# Crystals that contain nitrogen, with formation energies

This table holds calculated formation energies for 13 crystals that contain nitrogen. The method is rVV10, and the program is VASP 6.6.1. Mean atomic mass is given for reference. It is determined by the formula, not computed.

```json
[
  {"crystal": "HfTi3AlN3", "structure": "P-6m2", "mean atomic mass (u)": 48.89, "formation energy (eV/atom)": -1.48},
  {"crystal": "AsPN2F4", "structure": "Cm", "mean atomic mass (u)": 26.24, "formation energy (eV/atom)": -1.33},
  {"crystal": "Ta2NbVN4", "structure": "Pmm2", "mean atomic mass (u)": 70.22, "formation energy (eV/atom)": -1.16},
  {"crystal": "ScB2N3", "structure": "C2/m", "mean atomic mass (u)": 18.10, "formation energy (eV/atom)": -1.04},
  {"crystal": "Al5BN6", "structure": "P-62m", "mean atomic mass (u)": 19.15, "formation energy (eV/atom)": -1.01},
  {"crystal": "AsNF2", "structure": "Cmc2_1", "mean atomic mass (u)": 31.73, "formation energy (eV/atom)": -0.93},
  {"crystal": "AlB5N6", "structure": "P-6m2", "mean atomic mass (u)": 13.76, "formation energy (eV/atom)": -0.83},
  {"crystal": "TaNbN", "structure": "P3m1", "mean atomic mass (u)": 95.95, "formation energy (eV/atom)": -0.79},
  {"crystal": "B2PN", "structure": "P-6m2", "mean atomic mass (u)": 16.65, "formation energy (eV/atom)": 0.09},
  {"crystal": "Au2Bi2PNCl2", "structure": "R3m", "mean atomic mass (u)": 115.97, "formation energy (eV/atom)": 0.16},
  {"crystal": "WBrN", "structure": "P-6m2", "mean atomic mass (u)": 92.58, "formation energy (eV/atom)": 0.22},
  {"crystal": "NiBN2", "structure": "P-6m2", "mean atomic mass (u)": 24.38, "formation energy (eV/atom)": 0.27},
  {"crystal": "B2AsN", "structure": "P-6m2", "mean atomic mass (u)": 27.64, "formation energy (eV/atom)": 0.69}
]
```

The formation energy ranges from -1.48 eV/atom for HfTi3AlN3 up to 0.69 eV/atom for B2AsN. Knowing the formation energy of a crystal in this table tells us little about its mean atomic mass. Of the crystals here, 3 contain aluminium. The formation energy averages -1.11 eV/atom among them and -0.38 eV/atom among the rest.